# Volume per atom and minimum direct gap of crystals that contain caesium: calculated values

Listed below are 9 crystals that contain caesium with their volume per atom and minimum direct gap. These are calculated values, obtained with PBE in VASP. The mean atomic mass is simply derived from the formula and is not a calculated result.

| crystal | mean atomic mass (u) | volume per atom (Å³) | minimum direct gap (eV) |
|---|---|---|---|
| CsPbI3 (P4/mbm) | 144.16 | 50.830 | 1.588 |
| CsSnBr2Cl (P4/mmm) | 89.38 | 39.331 | 0.678 |
| CsPbCl3 (Pnma) | 89.29 | 35.460 | 3.516 |
| Cs2CdCl4 (I4/mmm) | 74.29 | 35.431 | 3.477 |
| CsGaS2 (C2/c) | 66.69 | 33.016 | 3.070 |
| CsScSO (Pmm2) | 56.48 | 27.192 | 1.343 |
| CsAgF2 (P4/mmm) | 69.69 | 22.528 | 1.874 |
| CsSbF6 (R-3) | 46.08 | 20.056 | 4.968 |
| CsLiH4SO5 (Cm) | 21.33 | 13.266 | 4.968 |

There is a general tendency for the mean atomic mass to be higher where the volume per atom is larger. For CsGaS2 and CsAgF2 the tendency is reversed. The volume per atom is 33.016 Å³ for CsGaS2 and 22.528 Å³ for CsAgF2, while the mean atomic mass is 66.69 u and 69.69 u, so that the mean atomic mass of CsGaS2 is lower despite its larger volume per atom. At 50.830 Å³, the volume per atom of CsPbI3 is the largest in the table. That of CsLiH4SO5, at 13.266 Å³, is the smallest. The densities here are likely to be slightly too low, since PBE usually gives volumes somewhat larger than measured.